# Data set on crystals of space group Pmmm, with Young's modulus and bulk modulus

For 16 crystals of space group Pmmm, Young's modulus and bulk modulus were calculated with MACE-MPA-0 in MACE 0.3.16 and are given in the table.

| crystal | Young's modulus (GPa) | bulk modulus (GPa) |
|---|---|---|
| TiCoCu2 | 97 | 133 |
| CsKNa2Au4 | 23 | 18 |
| ScVB4 | 455 | 228 |
| Fe2CoNi2Pt3 | 260 | 220 |
| FeCo2Pt | 195 | 189 |
| CoPt3Si8 | 82 | 149 |
| MnFe4Pd2Pt | 181 | 154 |
| Ba2ScCu3O7 | 115 | 81 |
| FeCoPt2 | 249 | 214 |
| CoNiPdPt | 225 | 202 |
| TiTaNb2O8 | 197 | 210 |
| Si3SnO8 | 382 | 246 |
| Cd4Se3S | 71 | 60 |
| MnCoPt2 | 231 | 205 |
| Y2PBrCl2 | 69 | 51 |
| Zr2SiGe | 119 | 125 |

A tendency showed between bulk modulus and Young's modulus: the two mostly rose together. CoPt3Si8 and Ba2ScCu3O7 did not fit the tendency. CoPt3Si8 had the higher bulk modulus, 149 GPa against 81 GPa, and still the lower Young's modulus, 82 GPa against 115 GPa. The highest Young's modulus was found for ScVB4, at 455 GPa. The lowest Young's modulus was that of CsKNa2Au4, at 23 GPa. Some of the crystals considered exist only on paper, and calculations of this kind do not show which of them can be made.